Each row of the table corresponds to one of 6 point defects in crystals that contain calcium and gives its gap between filled and empty levels and maximum atomic spin moment. The values were calculated with PBEsol using GPAW. The geometries come from an earlier relaxation with PBE and were kept as they were for the present calculations.

| crystal | crystal structure | defect | gap between filled and empty levels (eV) | max. spin moment of an atom (μB) |
|---|---|---|---|---|
| Na2CaOF2 | P4/mmm | Ca vacancy, cell of 23 atoms | 0.00 | 0.32 |
| CaF2 | fluorite | F vacancy, cell of 23 atoms | 0.62 | 0.03 |
| Ca2WMoO8 | C2 | 12.5% N | 0.49 | 0.25 |
| Rb2CaSnCl6 | R3 | Sr-doped, cell of 30 atoms | 1.04 | 0.26 |
| CaClF | Pmmn | 12.5% Se, +1.2% biaxial strain in the (100) plane | 0.40 | 0.34 |
| CaPtB2O6 | R-3 | 25% Si | 0.00 | 0.51 |

As a rule, though not without exceptions, the crystals whose gap between filled and empty levels is larger are those whose maximum atomic spin moment is smaller. An example that runs the other way is Sr-doped Rb2CaSnCl6, whose gap between filled and empty levels of 1.04 eV is larger than the 0.62 eV of the F vacancy in CaF2, while its maximum atomic spin moment, 0.26 μB, is larger than the 0.03 μB found for the F vacancy in CaF2.